All values of maximum zone-centre phonon frequency without LO shift and volume per atom in the table refer to 9 crystals of space group P-6m2 and were computed with SevenNet at the SevenNet-l3i5 level.

```
crystal,"max. phonon at Γ, no LO shift (cm⁻¹)",volume per atom (Å³)
HfCrN2,657.15,10.46
Na2VZnO4,737.58,13.39
ScV2BrN2,439.23,13.85
Ti2Se2O,407.42,17.66
MgHfInC,505.74,18.21
Na4CaCS,310.10,21.59
BaSrTi2S6,388.63,22.82
TaPbSe2,253.74,24.82
Ba2TlPCl2,252.40,36.81
```

Of all entries, Na2VZnO4 shows the highest maximum zone-centre phonon frequency without LO shift, 737.58 cm⁻¹, and Ba2TlPCl2 the lowest, 252.40 cm⁻¹. A smaller volume per atom is mostly found in crystals whose maximum zone-centre phonon frequency without LO shift is higher. Not all pairs follow the trend. For Na2VZnO4, the maximum zone-centre phonon frequency without LO shift is higher than for HfCrN2 (737.58 cm⁻¹ against 657.15 cm⁻¹), while the volume per atom of Na2VZnO4 (13.39 Å³) is larger than that of HfCrN2 (10.46 Å³). Although TaPbSe2 and Ba2TlPCl2 have nearly the same maximum zone-centre phonon frequency without LO shift (253.74 cm⁻¹ and 252.40 cm⁻¹), their volumes per atom differ clearly, at 24.82 Å³ and 36.81 Å³.